Here we collect calculated distance to the site's neighbours, change in volume per atom and gap between filled and empty levels for 8 point defects in crystals that contain oxygen. The calculations used optB88-vdW and were run in CP2K.

| crystal | crystal structure | defect | mean distance to neighbours (Å) | change in volume (%) | gap between filled and empty levels (eV) |
|---|---|---|---|---|---|
| Sr2Ca2BiSbO | I4mm | As-doped, cell of 35 atoms | 3.305 | -1.620 | 0.88 |
| Ga4SnO8 | C2/m | Al-doped, cell of 26 atoms | 1.791 | -1.063 | 1.94 |
| CdSnO3 | C2/m | 25% Sb | 2.132 | 2.373 | 0.00 |
| CeO2 | fluorite | Zr-doped, cell of 24 atoms | 2.266 | -2.472 | 0.70 |
| LuVO4 | I4_1/a | 12.5% Se | 2.274 | 14.979 | 1.15 |
| CaCdO2 | P4/mmm | Al-doped, +3.6% biaxial strain in the (001) plane, cell of 32 atoms | 2.046 | -1.136 | 0.00 |
| SrTiO3 | cubic perovskite | Si-doped, cell of 40 atoms | 1.858 | -2.154 | 1.76 |
| Mg2GeSnO6 | R3 | In-doped, cell of 40 atoms | 2.224 | 3.205 | 0.00 |

The gap between filled and empty levels and the distance to the site's neighbours do not appear to be related in any clear way for these crystals.